# Point defects in crystals that contain molybdenum, calculated gap between filled and empty levels and outward shift of the neighbours

Calculations with GFN1-xTB in tblite gave gap between filled and empty levels and outward shift of the neighbours for 12 point defects in crystals that contain molybdenum, as tabulated below.

```
crystal,crystal structure,defect,gap between filled and empty levels (eV),mean outward shift of neighbours (Å)
WMoSe3S,P3m1,"Mo vacancy, cell of 23 atoms",0.000,-0.22
Mo4TeSe7,P3m1,"Mo vacancy (site 1 of 4), cell of 47 atoms",0.000,-0.18
W2Mo2TeSe7,P3m1,"Se vacancy (site 5 of 7), cell of 35 atoms",0.421,-0.16
W3MoSe4S4,P3m1,"Se vacancy (site 2 of 4), cell of 35 atoms",0.662,-0.13
W3MoSeS7,P3m1,"Se vacancy, cell of 47 atoms",0.228,-0.10
MoS2,R3m,"S vacancy (site 2 of 2), +1.5% biaxial strain in the (0001) plane, cell of 35 atoms",0.778,-0.10
W3MoS8,P-6m2,"S vacancy (site 1 of 4), cell of 47 atoms",0.224,-0.06
MoSeS,P-6m2,"Se-on-Mo antisite (next to 6 S), +0.8% biaxial strain in the (0001) plane, cell of 24 atoms",0.000,-0.01
W2Mo2SeS7,Pm,"Se-on-S antisite (site 6 of 7), cell of 24 atoms",1.406,0.02
W2Mo2Se3S5,Pm,"Mo-on-W antisite (next to 4 S and 2 Se), cell of 24 atoms",1.244,0.03
W2Mo2Se7S,P3m1,"S-on-W antisite (site 2 of 2), cell of 36 atoms",0.000,0.05
W3MoSe8,P-6m2,"Se-on-W antisite (site 1 of 2), cell of 36 atoms",0.000,0.07
```

At the top of the outward shift of the neighbours range is the Se-on-W antisite in W3MoSe8 with 0.07 Å. At the bottom is the Mo vacancy in WMoSe3S with -0.22 Å. In this table, gap between filled and empty levels and outward shift of the neighbours show no clear relation.